Degree of spin polarisation near the Fermi level and net spin moment per atom for crystals of two elements

VASP calculations with RPBE give the degree of spin polarisation near the Fermi level and net spin moment per atom listed here for 8 crystals of two elements. Before these calculations, each structure was relaxed with PBE.

<table>
<tr><th>crystal</th><th>structure</th><th>degree of spin polarisation (%)</th><th>net moment per atom (μB)</th></tr>
<tr><td>Co2Rh</td><td>CdI2 type</td><td>52.9</td><td>1.388</td></tr>
<tr><td>CoPd</td><td>CsCl type</td><td>88.0</td><td>1.129</td></tr>
<tr><td>YFe2</td><td>cubic Laves</td><td>18.8</td><td>1.104</td></tr>
<tr><td>Co3N</td><td>P6_322</td><td>55.3</td><td>0.745</td></tr>
<tr><td>CoCu2</td><td>I4/mmm</td><td>62.4</td><td>0.541</td></tr>
<tr><td>VO2</td><td>rutile</td><td>99.1</td><td>0.334</td></tr>
<tr><td>VO2</td><td>P4_2/mnm</td><td>98.6</td><td>0.333</td></tr>
<tr><td>GaRu3</td><td>P6_3/mmc</td><td>16.3</td><td>0.200</td></tr>
</table>

The degree of spin polarisation near the Fermi level is highest for VO2 (rutile), at 99.1 %, and lowest for GaRu3, at 16.3 %. Between the degree of spin polarisation near the Fermi level and the net spin moment per atom of these crystals no clear connection appears.